# Overview of the calculated maximum atomic spin moment and volume per atom of crystals that contain zinc

Calculations with PBE in Quantum ESPRESSO were carried out for 10 crystals that contain zinc. The resulting maximum atomic spin moment and volume per atom are summarized in the table. The mean atomic mass listed in the table is obtained from the formula alone, not from the calculations.

```json
[
  {"crystal": "MnZnNiSn (P4mm)", "max. spin moment of an atom (μB)": 3.30, "mean atomic mass (u)": 74.43, "volume per atom (Å³)": 15.14},
  {"crystal": "ZnFeNiAu (Pmm2)", "max. spin moment of an atom (μB)": 2.85, "mean atomic mass (u)": 94.22, "volume per atom (Å³)": 13.84},
  {"crystal": "ZnFeNiAg (Pmm2)", "max. spin moment of an atom (μB)": 2.81, "mean atomic mass (u)": 71.95, "volume per atom (Å³)": 13.70},
  {"crystal": "Ba2ZnOsO6 (Fm-3m)", "max. spin moment of an atom (μB)": 0.85, "mean atomic mass (u)": 62.63, "volume per atom (Å³)": 13.69},
  {"crystal": "Zn2CoMo (P4/mmm)", "max. spin moment of an atom (μB)": 1.61, "mean atomic mass (u)": 71.41, "volume per atom (Å³)": 13.61},
  {"crystal": "ZnCoO2 (P3m1)", "max. spin moment of an atom (μB)": 2.38, "mean atomic mass (u)": 39.08, "volume per atom (Å³)": 12.07},
  {"crystal": "V2ZnP4O14 (P-1)", "max. spin moment of an atom (μB)": 1.50, "mean atomic mass (u)": 24.53, "volume per atom (Å³)": 12.03},
  {"crystal": "ZnCdCu2F8 (I422)", "max. spin moment of an atom (μB)": 0.71, "mean atomic mass (u)": 38.07, "volume per atom (Å³)": 12.02},
  {"crystal": "MgMnZnN3 (Cc)", "max. spin moment of an atom (μB)": 1.50, "mean atomic mass (u)": 31.11, "volume per atom (Å³)": 11.77},
  {"crystal": "ZnNi2O4 (spinel)", "max. spin moment of an atom (μB)": 0.78, "mean atomic mass (u)": 35.25, "volume per atom (Å³)": 10.13}
]
```

Values of the volume per atom range from 10.13 Å³ for ZnNi2O4 to 15.14 Å³ for MnZnNiSn. In most cases, the mean atomic mass is higher where the volume per atom is larger. An exception to this tendency is provided by V2ZnP4O14 and ZnNi2O4: V2ZnP4O14 has the larger volume per atom of the two (12.03 Å³ against 10.13 Å³), yet its mean atomic mass (24.53 u) is lower than that of ZnNi2O4 (35.25 u). Nearly matching volumes per atom (13.84 Å³ and 13.69 Å³) are found for ZnFeNiAu and Ba2ZnOsO6, yet their mean atomic masses of 94.22 u and 62.63 u are clearly distinct. A mean volume per atom of 11.98 Å³ is obtained for the 4 crystals that contain oxygen, and one of 13.35 Å³ for the rest.